Calculations with vdW-DF-cx in SIESTA supply the band gap and mean nearest-neighbour distance of 8 crystals that contain potassium, and these values make up the table below.

| crystal | structure | band gap (eV) | mean nearest-neighbour distance (Å) |
|---|---|---|---|
| K4HgP2 | R-3m | 1.151 | 2.896 |
| K4Br2O | I4/mmm | 1.132 | 2.788 |
| KSrHfBiO6 | F-43m | 0.982 | 2.235 |
| K3P | P6_3/mmc | 0.321 | 3.281 |
| K2AgPdF6 | Fm-3m | 0.000 | 2.277 |
| K2PdF4 | I4/mmm | 0.000 | 2.260 |
| K2PbBi3 | R-3m | 0.000 | 3.523 |
| KC3 | I4/mcm | 0.000 | 2.049 |

For these crystals, knowing the band gap tells us little about the mean nearest-neighbour distance. The mean nearest-neighbour distance is largest for K2PbBi3, which reaches 3.523 Å, and smallest for KC3, which has 2.049 Å.